The table lists the formation energy and mean nearest-neighbour distance of 14 crystals that contain tantalum, calculated with PET-OMat-S in UPET 0.3.1.

| crystal | formation energy (eV/atom) | mean nearest-neighbour distance (Å) |
|---|---|---|
| Ta2CdMo (Heusler) | 0.30 | 2.8588 |
| TiTaAg2 (P2/m) | 0.22 | 2.8450 |
| TiTa3 (Cmmm) | 0.04 | 2.8474 |
| Ta2ZnSi (Pmmm) | −0.09 | 2.8016 |
| TaRu3 (R-3m) | −0.18 | 2.7227 |
| TaMn2 (P6_3/mmc) | −0.27 | 2.4990 |
| Hf5Ta3Si8 (Pmm2) | −0.36 | 2.6591 |
| TaAg3Te2S2 (Cmm2) | −0.40 | 2.5132 |
| HfTaAl4Co6 (Pmm2) | −0.48 | 2.5368 |
| TaNbAs2P2 (Cm) | −0.52 | 2.5429 |
| ZrTaRuN3 (P-6) | −0.53 | 2.1190 |
| Ta4CrW3N8 (P3m1) | −0.72 | 2.1648 |
| TiTa2Nb2WN6 (P-6) | −1.05 | 2.0743 |
| TaNb2N3 (P-6m2) | −1.17 | 2.2367 |

- At 2.8588 Å, the mean nearest-neighbour distance of Ta2CdMo is the largest in the table. That of TiTa2Nb2WN6, 2.0743 Å, is the smallest.
- On the whole, the formation energy is higher where the mean nearest-neighbour distance is larger.
- Compare TaNbAs2P2 with TaMn2: the mean nearest-neighbour distance is 2.5429 Å and 2.4990 Å respectively, so TaNbAs2P2 has the larger mean nearest-neighbour distance, yet its formation energy is lower (−0.52 eV/atom against −0.27 eV/atom).